The density of states near the Fermi level and work function of 8 films that contain germanium were computed with r2SCAN. The unnamed code was used for all runs, and the table shows the results. Before these calculations, the structures had been relaxed with PBE.

```
crystal           crystal structure                     film  DOS within 0.2 eV of the Fermi level (states/eV per atom)  work function (eV)
TiCo6Ge6(10-11)              P6/mmm                   11.4 Å                                                        0.6                4.93
NiPdSiGe(010)                     –  12 Å, Ge at the surface                                                        0.5                4.86
WSiGe(010)                     Pmmn                    4.0 Å                                                        1.0                4.60
Si2GeSn(110)                 P4/mmm                   10.9 Å                                                        0.4                4.56
Si2Ge3Sn2C(010)                  Cm                    7.8 Å                                                        0.3                4.41
Si3Ge4SnPbC(010)                 Cm                    7.8 Å                                                        0.3                4.35
GePb2(100)                    I-4m2                    7.0 Å                                                        0.2                4.15
GePb3C2(11-20)                 P3m1                    6.0 Å                                                        0.2                3.66
```

- The work function ranges from 3.66 eV for GePb3C2(11-20) to 4.93 eV for TiCo6Ge6(10-11).
- In general, a larger work function goes with a higher density of states near the Fermi level.
- Compare TiCo6Ge6(10-11) with WSiGe(010). The work function is 4.93 eV for TiCo6Ge6(10-11) and 4.60 eV for WSiGe(010). The density of states near the Fermi level is 0.6 states/eV per atom for TiCo6Ge6(10-11) and 1.0 states/eV per atom for WSiGe(010), so it is lower for the crystal with the larger work function.
- The mean work function is 4.05 eV for the 3 crystals that contain lead, and 4.67 eV for the others.